**Computed lattice parameter a and minimum optical phonon frequency for crystals of space group P6_222**

Calculations with PBEsol in the unnamed code yield the lattice parameter a and minimum optical phonon frequency of the 13 crystals of space group P6_222 in the table.

```
crystal  a (Å)  min. optical phonon at Γ (cm⁻¹)
MoC2      4.05                          −458.85
CO2       4.25                          −244.92
GeO2      5.38                          −109.10
SnO2      5.98                           −91.96
WAs2      4.70                           −85.56
SiO2      5.08                           −64.29
TaAl2     4.97                           −63.59
MoPb2     5.44                            49.58
TaAs2     4.86                            70.91
TaGe2     4.94                            78.73
NbSi2     4.77                           139.53
WSi2      4.58                           154.81
MoSi2     4.57                           193.49
```

- No clear relation between lattice parameter a and minimum optical phonon frequency emerges from the table.
- For the 4 crystals that contain silicon, the minimum optical phonon frequency averages 105.89 cm⁻¹. The remaining crystals average −94.97 cm⁻¹.
- The minimum optical phonon frequency of MoSi2, 193.49 cm⁻¹, is the highest in the table, and that of MoC2, −458.85 cm⁻¹, is the lowest.

Imaginary phonon frequencies are listed in the table as negative values. Where they occur, the structure is not stable in the given form.